### The Drude plasma energy and maximum atomic spin moment of crystals of three elements

Calculations with PBE in VASP provide the Drude plasma energy and maximum atomic spin moment of the 9 crystals of three elements gathered in the table below.

```
crystal   structure  Drude plasma energy (eV)  max. spin moment of an atom (μB)
AlFe2Co3      P-3m1                       5.2                              2.78
NiCu2Pt        Cmmm                       5.6                              0.25
MnFe2Co        P3m1                       5.3                              1.27
NaTiS2         R-3m                       2.2                              0.61
Ni2PdPt        R-3m                       6.4                              0.80
MnCo2Sb     Heusler                       4.9                              3.48
MgCo3C        Pm-3m                       2.7                              0.39
HfCrC2         R-3m                       4.5                              1.70
FeCoNi2       I-4m2                       5.8                              2.68
```

The Drude plasma energies range from 2.2 eV for NaTiS2 up to 6.4 eV for Ni2PdPt. As far as this set of crystals is concerned, the Drude plasma energy gives no clear indication of the maximum atomic spin moment.